# Calculated net spin moment per atom and density of states near the Fermi level of crystals of three elements

This table lists 11 crystals of three elements together with their net spin moment per atom and density of states near the Fermi level, each computed with PBEsol as implemented in Quantum ESPRESSO 7.5.

| crystal | structure | net moment per atom (μB) | DOS within 0.2 eV of the Fermi level (states/eV per atom) |
|---|---|---|---|
| AlCoPt | I4mm | 0.27 | 1.1 |
| Co2PdGe | Heusler | 0.64 | 1.1 |
| Fe2Ni3Ru | P4/mmm | 1.20 | 0.9 |
| FeAgO2 | R-3m | 0.28 | 0.9 |
| RbFe2As2 | I4/mmm | 0.32 | 0.8 |
| Mn3CoO4 | R-3m | 1.99 | 0.7 |
| Co3Rh3W2 | Amm2 | 0.20 | 0.6 |
| MnMo3P4 | P-6m2 | 0.07 | 0.5 |
| HfVO4 | R-3m | 0.17 | 0.5 |
| Al3CoCu3 | R3m | 0.09 | 0.5 |
| SrNiO2 | Cmcm | 0.09 | 0.4 |

The largest net spin moment per atom in the table belongs to Mn3CoO4 (1.99 μB), and the smallest to MnMo3P4 (0.07 μB). On the whole, the data show a positive tendency, with a higher density of states near the Fermi level mostly found alongside a larger net spin moment per atom. Mn3CoO4 and AlCoPt run counter to this tendency. The net spin moment per atom of Mn3CoO4 (1.99 μB) exceeds that of AlCoPt (0.27 μB), whereas the density of states near the Fermi level of Mn3CoO4 (0.7 states/eV per atom) is lower than that of AlCoPt (1.1 states/eV per atom).